## Computed mean nearest-neighbour distance, density and formation energy for crystals that contain boron

Below are 8 crystals that contain boron. The columns give their mean nearest-neighbour distance, density and formation energy. These values come from PBE calculations in the unnamed code.

| crystal | structure | mean nearest-neighbour distance (Å) | density (g/cm³) | formation energy (eV/atom) |
|---|---|---|---|---|
| CoNi2B3 | Cmcm | 1.9407 | 7.236 | −0.288 |
| AlB2Sb3P6 | P31m | 2.2209 | 4.093 | 0.083 |
| Al4GaBN6 | Cm | 1.7990 | 3.759 | −1.012 |
| Al7BN8 | P3m1 | 1.8003 | 3.233 | −1.238 |
| Ti6GaSiB | P-6 | 2.5031 | 4.847 | −0.548 |
| Y2ScBN4 | I4/mmm | 1.9641 | 4.762 | −0.635 |
| In3B4Sb4As3 | R3m | 2.3363 | 5.689 | 0.330 |
| InBSbP | R3m | 2.2088 | 5.173 | 0.114 |

The formation energy mostly grows with the density. A few crystals may break this pattern. An exception: CoNi2B3 has a density of 7.236 g/cm³, above the 5.173 g/cm³ of InBSbP. Its formation energy, −0.288 eV/atom, is lower than the 0.114 eV/atom of InBSbP. The formation energy ranges from −1.238 eV/atom to 0.330 eV/atom. The low end is Al7BN8. The high end is In3B4Sb4As3.